Surface energy and mean nearest-neighbour distance for a set of films that contain germanium

For 14 films that contain germanium, the surface energy and mean nearest-neighbour distance were calculated with PET-OMat-S in UPET, and the results are collected in the table.

| crystal | crystal structure | film | surface energy (J/m²) | mean nearest-neighbour distance (Å) |
|---|---|---|---|---|
| MgGeN2(10-10) | R-3m | 4.3 Å | 2.1 | 2.0000 |
| CoPdGe(100) | P4/nmm | 3.6 Å | 1.4 | 2.4456 |
| CoGe(110) | CsCl type | 8.3 Å | 0.5 | 2.4437 |
| Zr2Si3Ge(100) | C2 | 4.5 Å | 1.4 | 2.5417 |
| CoCuSiGe(010) | Pmc2_1 | 5.7 Å | 1.3 | 2.3410 |
| TiGe(0001) | P6_3/mmc | 15.2 Å | 1.2 | 2.5217 |
| Ti2SiGe(010) | P-6m2 | 5.2 Å | 1.5 | 2.5156 |
| GeSnTe2(010) | Cm | 12.9 Å | 0.2 | 2.8648 |
| FeMoGe2(001) | P2_1 | 9.8 Å | 1.8 | 2.3948 |
| PdGe(100) | Pnma | 8.6 Å | 1.2 | 2.5174 |
| YAlGe(010) | Cmcm | 10.3 Å | 1.2 | 2.8386 |
| Si2GeN4(010) | P2_1/m | 4.5 Å | 2.5 | 1.7056 |
| ZrGe(001) | rock salt | 10.8 Å | 0.9 | 2.6993 |
| LaIrGe3(100) | I4mm | 4.5 Å | 0.9 | 2.6170 |

The mean nearest-neighbour distance and the surface energy broadly move in opposite directions: where the mean nearest-neighbour distance is larger, the surface energy is mostly lower. One counterexample is Zr2Si3Ge(100), whose mean nearest-neighbour distance of 2.5417 Å is larger than that of CoGe(110) (2.4437 Å), although its surface energy, 1.4 J/m², is higher than the 0.5 J/m² of CoGe(110). The mean nearest-neighbour distance ranges from 1.7056 Å for Si2GeN4(010) to 2.8648 Å for GeSnTe2(010).